Ionisation energy and band gap of films that contain oxygen

Calculated values of ionisation energy and band gap are reported here for 9 films that contain oxygen. They were obtained with VASP 6.6.1 at the LDA level. The crystal structures had previously been relaxed with PBEsol.

```
crystal        crystal structure    film  ionisation energy (eV)  band gap (eV)
SiO2(100)               P4_12_12   5.0 Å                    8.89           5.54
ZrO2(100)                 Pca2_1   5.3 Å                    7.66           3.66
HfSiO4(010)                 Cmmm   6.5 Å                    7.65           1.94
Al2O3(0001)               P3_121   8.3 Å                    7.28           3.42
TaInO4(001)                 P2/c  10.3 Å                    7.08           2.68
LiNbO3(0001)                 R-3  18.9 Å                    7.06           3.93
LiAlO2(001)             P4_12_12  11.0 Å                    6.65           3.83
MgO(10-10)              wurtzite  14.3 Å                    5.74           2.85
NaScO2(11-20)               R-3m   9.4 Å                    4.89           3.13
```

For the crystals considered here, knowing the ionisation energy gives little indication of the band gap. ZrO2(100) and HfSiO4(010) have almost the same ionisation energy (7.66 eV and 7.65 eV) but clearly different values of band gap (3.66 eV and 1.94 eV). SiO2(100) shows the highest ionisation energy of all entries, 8.89 eV. At the other end of the range lies NaScO2(11-20), with 4.89 eV.